Calculations with r2SCAN in the unnamed plane-wave code give the density of states near the Fermi level and surface energy of the 8 films that contain silicon shown in the table.

```
crystal         crystal structure    film  DOS within 0.2 eV of the Fermi level (states/eV per atom)  surface energy (J/m²)
CoNiSi2(010)               Pmc2_1  17.2 Å                                                       0.36                    3.3
W2SiGe(11-20)               P-6m2   9.4 Å                                                       0.51                    2.3
Ni2Pd4Si3(010)               Amm2  15.9 Å                                                       0.25                    2.0
NiRuSiSn(100)              Pmn2_1   5.5 Å                                                       0.54                    1.8
Th3Si2(101)                P4/mbm   3.6 Å                                                       1.22                    1.6
NiSi2(110)               fluorite  17.3 Å                                                       0.26                    1.2
TiSiGe(110)                  Fdd2   8.5 Å                                                       0.47                    1.6
LaRhSi3(100)                 I4mm  12.7 Å                                                       0.35                    1.2
```

Plotting the surface energy against the density of states near the Fermi level for these entries gives no recognizable trend.